Calculated minimum optical phonon frequency, maximum zone-centre phonon frequency without LO shift and Fermi velocity of 8 crystals that contain indium. Method PBE, program GPAW 26.7.0.

```
crystal,min. optical phonon at Γ (cm⁻¹),"max. phonon at Γ, no LO shift (cm⁻¹)",mean Fermi velocity (×10⁵ m/s)
InFe3 (Cu3Au type),137,260.7,2.93
InNi3 (Cu3Au type),125,240.0,2.34
YInPd (half-Heusler),109,149.2,2.66
YInAg (I4mm),98,136.8,4.12
In2CuAu (P-3m1),85,191.0,9.74
MgIn3 (Cu3Au type),59,151.1,12.41
InAuSb2 (P3m1),27,158.7,6.01
NaInS (P4/mmm),-42,215.0,6.09
```

Where minimum optical phonon frequency is higher, Fermi velocity is mostly lower. An exception is In2CuAu: its minimum optical phonon frequency is higher than that of InAuSb2 (85 cm⁻¹ against 27 cm⁻¹), yet its Fermi velocity is higher (9.74 ×10⁵ m/s against 6.01 ×10⁵ m/s). Fermi velocity ranges from 2.34 ×10⁵ m/s for InNi3 to 12.41 ×10⁵ m/s for MgIn3. Phonon frequencies listed as negative are imaginary. Where they occur, the structure is not stable in this form.